## Formation energy, band gap and volume per atom of crystals of space group Cm that contain oxygen

The following table collects formation energy, band gap and volume per atom for 15 crystals of space group Cm that contain oxygen. These are calculated values, obtained with PBEsol using VASP.

| crystal | formation energy (eV/atom) | band gap (eV) | volume per atom (Å³) |
|---|---|---|---|
| AlGaIn2S5O | −0.86 | 0.68 | 18.91 |
| Ba3SrSn2O8 | −2.49 | 2.78 | 15.89 |
| Y2HfTiO7 | −3.52 | 4.22 | 15.25 |
| La4B2N3O2 | −1.90 | 0.00 | 14.37 |
| HfIn2GeO7 | −2.17 | 2.49 | 14.02 |
| Lu2HfSiO7 | −3.40 | 4.33 | 13.96 |
| ZrHf4Ti3O4 | −1.84 | 0.00 | 13.96 |
| ZrHfW2N4O4 | −1.78 | 1.11 | 13.76 |
| Ir2WMoO10 | −1.41 | 0.00 | 12.99 |
| Ga2Cd3SnO8 | −1.39 | 0.17 | 12.72 |
| Ta2NbAsO10 | −2.40 | 2.30 | 12.70 |
| Zn4CdO5 | −1.38 | 0.26 | 12.60 |
| ZrTi3O8 | −3.23 | 2.26 | 12.07 |
| ZnCoO2 | −1.03 | 0.00 | 11.52 |
| Y3ScSi6N8O6 | −2.19 | 2.58 | 11.48 |

Crystals with a larger band gap tend to have a lower formation energy. The tendency is not without exceptions. Compare AlGaIn2S5O with La4B2N3O2: the band gap of AlGaIn2S5O, 0.68 eV, is larger than the 0.00 eV of La4B2N3O2, and yet the formation energy of AlGaIn2S5O, −0.86 eV/atom, is higher than that of La4B2N3O2, −1.90 eV/atom. The 3 crystals that contain titanium have a mean formation energy of −2.86 eV/atom, while the others average −1.87 eV/atom.